# Poisson's ratio, transverse speed of sound and bulk modulus for a set of crystals of space group C2/m that contain gallium

We calculated the Poisson's ratio, transverse speed of sound and bulk modulus of 13 crystals of space group C2/m that contain gallium. The method was PET-OMat-S, and the program was UPET.

| crystal | Poisson's ratio | transverse speed of sound (km/s) | bulk modulus (GPa) |
|---|---|---|---|
| YSc8AlGa2N12 | 0.218 | 5.238 | 189 |
| Sc4GaN5 | 0.235 | 5.112 | 192 |
| Sc3Ga2N5 | 0.251 | 4.706 | 194 |
| Y6ScGaN8 | 0.252 | 4.033 | 157 |
| Al2GaTe3 | 0.270 | 2.134 | 46 |
| AlGaSe3 | 0.272 | 2.474 | 55 |
| Li2VGaO4 | 0.275 | 3.830 | 122 |
| Ga2Ni3Sn2 | 0.301 | 2.290 | 90 |
| KScGa8 | 0.318 | 1.936 | 47 |
| VGaO4 | 0.323 | 3.449 | 127 |
| La4Ga2N5 | 0.325 | 2.359 | 90 |
| GaIn2Cu3O6 | 0.342 | 2.711 | 127 |
| ZnGa4Ni | 0.347 | 1.923 | 71 |

In most cases, a crystal with a higher bulk modulus also has a higher transverse speed of sound. This is a tendency, not a law. YSc8AlGa2N12 and Sc3Ga2N5 are a counterexample. With 194 GPa against 189 GPa, Sc3Ga2N5 has the higher bulk modulus. But its transverse speed of sound is lower: 4.706 km/s, against 5.238 km/s for YSc8AlGa2N12. A further case does not fit either. For Ga2Ni3Sn2 the bulk modulus is 90 GPa, and for AlGaSe3 it is 55 GPa. The bulk modulus of Ga2Ni3Sn2 is therefore higher. Its transverse speed of sound, however, is lower: 2.290 km/s for Ga2Ni3Sn2 and 2.474 km/s for AlGaSe3. Group the crystals that contain nitrogen. There are 5 of them, with a mean bulk modulus of 164 GPa. The others average 86 GPa.